Crystals that contain germanium: Fermi velocities

For this comparison I took 12 crystals that contain germanium and calculated their Fermi velocities with LAK, using VASP. The geometries were relaxed beforehand, using PBEsol. The mean atomic mass in the table follows from the formula alone, not from any calculation.

| crystal | mean atomic mass (u) | mean Fermi velocity (×10⁵ m/s) |
|---|---|---|
| GeC (rock salt) | 42.32 | 7.0 |
| SrGeCO (R3m) | 47.06 | 1.6 |
| SiGe2 (I4/mmm) | 57.78 | 13.2 |
| NiGe (zinc blende) | 65.66 | 8.2 |
| CoGe (P6_3/mmc) | 65.78 | 3.5 |
| Cu3Ge (P-6m2) | 65.82 | 10.4 |
| CuGe2 (I4/mmm) | 69.60 | 9.8 |
| TiNbGe2 (Cmmm) | 71.51 | 4.8 |
| Pd2SiGe (C222) | 78.39 | 5.9 |
| GeSn (NiAs type) | 95.67 | 11.1 |
| HfMoGe (I4mm) | 115.69 | 3.2 |
| PtMoGe (I4mm) | 121.22 | 4.9 |

SiGe2 has the highest Fermi velocity here (13.2 ×10⁵ m/s), while SrGeCO sits at the other end with 1.6 ×10⁵ m/s. There is no obvious pattern connecting the Fermi velocity with the mean atomic mass in this set.